Below are 17 crystals that contain selenium. For each, the band gap and effective electron mass were calculated. The calculations used LDA in SIESTA 5.4.2. Before these calculations, the structures had been relaxed with rev-vdW-DF2.

| crystal | structure | band gap (eV) | electron mass (mₑ) |
|---|---|---|---|
| Hf2Se3S | P3m1 | 0.304 | 0.438 |
| Mo2Te3Se | P-6m2 | 0.306 | 0.675 |
| WMo3Te5Se3 | P3m1 | 0.411 | 0.473 |
| W2Mo2Te3Se5 | P3m1 | 0.455 | 0.746 |
| ZrSnSe2S2 | P3m1 | 0.488 | 0.469 |
| HfSnSe2S2 | P3m1 | 0.492 | 0.458 |
| MnGeP2Se6 | C2 | 0.500 | 1.938 |
| SnSe | Pnma | 0.513 | 0.136 |
| W2Mo2Te6SeS | Pm | 0.580 | 0.542 |
| GeSnSe2 | Pmc2_1 | 0.591 | 0.234 |
| Ge3SnSe4 | Pm | 0.595 | 0.218 |
| Ge8Se7S | Cm | 0.703 | 0.232 |
| Ge4Se3S | Pm | 0.714 | 0.227 |
| WMoTe2Se2 | Cm | 0.740 | 0.519 |
| W2Te3Se | C2/m | 0.759 | 0.490 |
| MoSe2 | P6_3/mmc | 0.843 | 0.585 |
| Ge2SeS | P2_1/m | 0.863 | 0.236 |

- No clear trend links the effective electron mass to the band gap in these crystals.
- The effective electron mass ranges from 0.136 mₑ for SnSe to 1.938 mₑ for MnGeP2Se6.
- The band gap is almost equal for HfSnSe2S2 (0.492 eV) and MnGeP2Se6 (0.500 eV). The effective electron mass is not: 0.458 mₑ for HfSnSe2S2, 1.938 mₑ for MnGeP2Se6.